**Band gaps for a set of crystals that contain mercury**

The table below lists the band gaps of 8 crystals that contain mercury, calculated with PBE+D3(BJ) in Quantum ESPRESSO. Before these calculations, the structures were relaxed with PBEsol. The mean atomic mass is taken from the formula of each crystal, not from the calculations.

```
crystal       structure  mean atomic mass (u)  band gap (eV)
Mg2HgSeS2          P3m1                 65.38          1.044
RbK3Hg2O4          Amm2                 66.79          2.187
RbKHgO2            Cmcm                 71.43          2.260
MgHgS2             P3m1                 72.25          0.794
MgHgAsBr            R3m                 94.93          0.000
Cd2Hg8TeSeS8         Pm                114.63          0.000
HgCdSe2             R3m                117.74          0.000
CdHg3Te3Se         Pmm2                146.99          0.000
```

Crystals with a higher mean atomic mass mostly have a smaller band gap. Not every pair follows the pattern. For RbKHgO2 and Mg2HgSeS2, the mean atomic masses are 71.43 u and 65.38 u, so RbKHgO2 has the higher mean atomic mass, yet the band gaps are 2.260 eV and 1.044 eV, and the band gap of RbKHgO2 is the larger one. The 3 crystals that contain cadmium have a mean band gap of 0.000 eV, and the others one of 1.257 eV. Band gaps calculated with PBE+D3(BJ) are usually smaller than measured ones.